Calculated values of band gap, ionisation energy and electron affinity are given below for 10 films with (11-20) faces. All calculations were performed with BLYP in SIESTA 5.4.2. All structures had previously been relaxed using PBE.

```
crystal            crystal structure             film  band gap (eV)  ionisation energy (eV)  electron affinity (eV)
Y2Ni2BiSb(11-20)                 R3m            9.1 Å           0.16                    2.96                   2.802
CaZrPN(11-20)                    R3m            3.5 Å           1.71                    3.79                   2.076
Pb4TeSeS2(11-20)                 R3m            8.8 Å           1.27                    4.35                   3.073
Ga2InSb2As(11-20)               P3m1            6.6 Å           0.46                    4.40                   3.938
Si3Ge(11-20)                     R3m  5.9 Å, H-capped           1.68                    4.60                   2.919
CdPbSeS(11-20)                   R3m            6.3 Å           1.63                    5.05                   3.423
ZnGeN2(11-20)                    R3m            9.7 Å           0.32                    5.07                   4.748
Cd2HgSeS2(11-20)                P3m1            6.4 Å           1.51                    5.31                   3.801
Na3I2Cl(11-20)                 P-3m1            4.4 Å           3.90                    5.55                   1.649
MgZn4Se4S(11-20)                 R3m            4.0 Å           2.75                    5.55                   2.800
```

Na3I2Cl(11-20) shows the largest band gap of the table and Y2Ni2BiSb(11-20) the smallest. In general, the band gap is smaller where the electron affinity is larger. Not all crystals follow this pattern. For Cd2HgSeS2(11-20), the electron affinity is 3.801 eV and thus larger than the 2.802 eV of Y2Ni2BiSb(11-20), while the band gap of Cd2HgSeS2(11-20) (1.51 eV) is larger than that of Y2Ni2BiSb(11-20) (0.16 eV). A similar electron affinity, 2.802 eV for Y2Ni2BiSb(11-20) and 2.800 eV for MgZn4Se4S(11-20), is accompanied by a clearly different band gap: 0.16 eV and 2.75 eV respectively.